# Crystals that contain germanium compared by transverse speed of sound, Poisson's ratio and mean nearest-neighbour distance

For 14 crystals that contain germanium, the transverse speed of sound, Poisson's ratio and mean nearest-neighbour distance listed here come from calculations with SevenNet-0, carried out in SevenNet. Calculations of this kind cannot tell whether all of these crystals can actually be made, and some of them exist only on paper.

<table>
<tr><th>crystal</th><th>structure</th><th>transverse speed of sound (km/s)</th><th>Poisson's ratio</th><th>mean nearest-neighbour distance (Å)</th></tr>
<tr><td>Mg2SiGeO6</td><td>Cc</td><td>3.8</td><td>0.27</td><td>1.763</td></tr>
<tr><td>SiGeSn2O8</td><td>P1</td><td>2.0</td><td>0.24</td><td>1.773</td></tr>
<tr><td>MgGeO3</td><td>Cm</td><td>3.3</td><td>0.29</td><td>1.847</td></tr>
<tr><td>ZrHfGe2O8</td><td>I-4</td><td>3.4</td><td>0.33</td><td>1.854</td></tr>
<tr><td>Hf2SiGeO8</td><td>P-1</td><td>3.7</td><td>0.28</td><td>1.874</td></tr>
<tr><td>CeGeO4</td><td>I4_1/a</td><td>2.9</td><td>0.34</td><td>1.882</td></tr>
<tr><td>Si3Ge2SnC2</td><td>Pm</td><td>2.8</td><td>0.33</td><td>2.050</td></tr>
<tr><td>FeNiSiGe</td><td>P2_1</td><td>2.3</td><td>0.37</td><td>2.353</td></tr>
<tr><td>TiCu4GeSe6</td><td>Cm</td><td>1.6</td><td>0.39</td><td>2.409</td></tr>
<tr><td>Cu2Ge</td><td>antifluorite</td><td>1.2</td><td>0.45</td><td>2.453</td></tr>
<tr><td>Si3Ge4Pb</td><td>Amm2</td><td>1.4</td><td>0.41</td><td>2.477</td></tr>
<tr><td>Si3Ge5Sn2</td><td>Imm2</td><td>1.9</td><td>0.36</td><td>2.482</td></tr>
<tr><td>Ge6TeSe5</td><td>Cm</td><td>1.5</td><td>0.33</td><td>2.662</td></tr>
<tr><td>GeSn2Pb</td><td>Pmm2</td><td>1.1</td><td>0.40</td><td>2.779</td></tr>
</table>

At one end of the range stands GeSn2Pb, whose mean nearest-neighbour distance of 2.779 Å is the largest here. At the other end is Mg2SiGeO6, with 1.763 Å. Broadly speaking, a larger mean nearest-neighbour distance goes hand in hand with a lower transverse speed of sound in this table. The trend does not always hold. Hf2SiGeO8 has a larger mean nearest-neighbour distance than SiGeSn2O8 (1.874 Å against 1.773 Å), yet its transverse speed of sound is higher: 3.7 km/s compared with 2.0 km/s.